**The maximum zone-centre phonon frequency without LO shift and density of crystals that contain platinum as calculated**

The table below lists 16 crystals that contain platinum together with their maximum zone-centre phonon frequency without LO shift and density, all of which were calculated with MACE-MPA-0 in MACE.

```
crystal             max. phonon at Γ, no LO shift (cm⁻¹)  density (g/cm³)
Pt2W (Immm)                                          156             20.6
Ta12AlAgPt2 (P2/m)                                   180             16.2
FeCoPt2 (I-4m2)                                      181             15.2
ZnPt6Si (P4/mmm)                                     187             17.6
Pd2Pt (I4/mmm)                                       189             14.6
PtRhMo2 (P3m1)                                       198             13.2
MnFePd3Pt3 (P2/m)                                    204             14.0
Cu2AgPt (P2)                                         212             12.3
Fe2CoPt (P2/m)                                       229             11.7
CoNi2Pt (Pmmm)                                       233             12.5
MnFeNiPt (Pmmm)                                      261             11.5
AlPt2 (I4/mmm)                                       276             15.5
MnFeNi5Pt (Pmmm)                                     277             10.4
Co3PtSiGe3 (Pm)                                      355              9.3
Al3CuPt4 (P3m1)                                      365             12.9
Pt3Ge3BC (Amm2)                                      695              9.6
```

The two ends of the table in maximum zone-centre phonon frequency without LO shift are Pt3Ge3BC, with 695 cm⁻¹, and Pt2W, with 156 cm⁻¹, the former having the highest maximum zone-centre phonon frequency without LO shift and the latter the lowest maximum zone-centre phonon frequency without LO shift. Crystals with a higher maximum zone-centre phonon frequency without LO shift tend to have a lower density, although this is a tendency rather than a strict rule. Compare AlPt2 with PtRhMo2: AlPt2 has the higher maximum zone-centre phonon frequency without LO shift, 276 cm⁻¹ against 198 cm⁻¹, while its density of 15.5 g/cm³ is higher than the 13.2 g/cm³ of PtRhMo2. Likewise, Al3CuPt4 has a higher maximum zone-centre phonon frequency without LO shift than MnFeNiPt, at 365 cm⁻¹ compared with 261 cm⁻¹, and yet the density of Al3CuPt4 (12.9 g/cm³) is higher than that of MnFeNiPt (11.5 g/cm³). A close similarity in maximum zone-centre phonon frequency without LO shift does not guarantee one in density. AlPt2 (276 cm⁻¹) and MnFeNi5Pt (277 cm⁻¹) are a case in point, with a density of 15.5 g/cm³ and 10.4 g/cm³.